We calculated the work function and maximum atomic spin moment of 6 films that contain nickel at the LDA level with CP2K. The values are listed in the table below. Structural relaxation had been carried out with PBE before the present calculations.

| crystal | crystal structure | film | work function (eV) | max. spin moment of an atom (μB) |
|---|---|---|---|---|
| Ni2O3(0001) | R-3c | 8.8 Å | 5.704 | 1.3 |
| CoNiSi2(110) | Pmm2 | 4.4 Å | 5.112 | 0.0 |
| FeNi(100) | C2/m | 8.2 Å | 4.928 | 3.0 |
| MnNi3(111) | Cu3Au type | 8.2 Å | 4.850 | 3.9 |
| MnNiGe(11-20) | P6_3/mmc | 6.1 Å | 4.619 | 3.7 |
| MnNiP(010) | Pnma | 6.9 Å | 4.595 | 3.7 |

The work function ranges from 4.595 eV for MnNiP(010) to 5.704 eV for Ni2O3(0001). The work function and the maximum atomic spin moment are inversely correlated in this set: a larger work function is mostly accompanied by a smaller maximum atomic spin moment. A comparison of MnNi3(111) and MnNiP(010) runs against this tendency. MnNi3(111) has the larger work function of the two (4.850 eV against 4.595 eV), while its maximum atomic spin moment (3.9 μB) is larger than that of MnNiP(010) (3.7 μB).